The following table contains the Fermi velocity, minimum optical phonon frequency and lattice parameter a of 15 crystals of the Cu3Au type. All values are calculated, using r2SCAN in VASP 6.6.1.

| crystal | mean Fermi velocity (×10⁵ m/s) | min. optical phonon at Γ (cm⁻¹) | a (Å) |
|---|---|---|---|
| LaGa3 | 6.4 | -82.92 | 4.4482 |
| LaHg3 | 4.3 | 41.31 | 4.7512 |
| InCd3 | 14.8 | 56.37 | 4.4931 |
| Ag3Hg | 12.4 | 79.44 | 4.1886 |
| LaPd3 | 7.8 | 96.04 | 4.2029 |
| Al3Pt | 6.8 | 114.92 | 3.8956 |
| AlPd3 | 3.7 | 123.14 | 3.8748 |
| TaIr3 | 6.5 | 124.66 | 3.9049 |
| TaRh3 | 5.6 | 126.18 | 3.8701 |
| AuRh3 | 2.9 | 130.31 | 3.8866 |
| HfRh3 | 4.7 | 132.73 | 3.9126 |
| Ti3Au | 1.9 | 145.24 | 4.0571 |
| Ni3Sb | 2.8 | 146.85 | 3.6941 |
| NbRh3 | 5.5 | 149.42 | 3.8692 |
| CrAl3 | 6.9 | 238.71 | 3.8930 |

A higher minimum optical phonon frequency generally goes together with a smaller lattice parameter a in this table. The tendency does not hold for Ti3Au and AlPd3. Although the minimum optical phonon frequency of Ti3Au is higher (145.24 cm⁻¹, compared with 123.14 cm⁻¹), its lattice parameter a of 4.0571 Å is larger than the 3.8748 Å of AlPd3. The comparison of CrAl3 with TaRh3 gives one more exception. CrAl3 has the higher minimum optical phonon frequency (238.71 cm⁻¹, against 126.18 cm⁻¹ for TaRh3), while its lattice parameter a of 3.8930 Å is nonetheless larger than the 3.8701 Å found for TaRh3. Taking the 3 crystals that contain lanthanum as a group gives a mean lattice parameter a of 4.4674 Å, compared with 3.9616 Å for the rest of the table. Of the crystals in the table, LaHg3 has the largest lattice parameter a (4.7512 Å) and Ni3Sb the smallest (3.6941 Å). Negative values in the phonon table denote imaginary frequencies. Their presence indicates that the structure is not stable in this form.